Here are 8 crystals that contain sulfur. The columns show volume per atom and minimum optical phonon frequency. These are calculated values. The method is PET-MAD-S 1.6, and the program is UPET 0.3.1.

| crystal | structure | volume per atom (Å³) | min. optical phonon at Γ (cm⁻¹) |
|---|---|---|---|
| Pb3Se2S | P-3m1 | 28.61 | 39.75 |
| CdHgS2 | R3m | 25.75 | 25.77 |
| Hg4Te2SeS | Cm | 31.64 | 14.44 |
| BaW2S6 | C2/m | 25.40 | 49.60 |
| HfPbSb2S2 | P4mm | 24.55 | -74.10 |
| BaAu4S6 | R-3m | 33.16 | 40.56 |
| SnAs2S4 | Pnma | 23.92 | 13.90 |
| MgCdS2 | R3m | 24.00 | 62.96 |

Among these crystals, MgCdS2 has the highest minimum optical phonon frequency. HfPbSb2S2 has the lowest one. Sort the crystals by volume per atom. The minimum optical phonon frequency then shows no clear order.

The table lists frequencies as negative numbers in some rows. By convention, a negative value marks an imaginary frequency. So the structure is not stable in this form.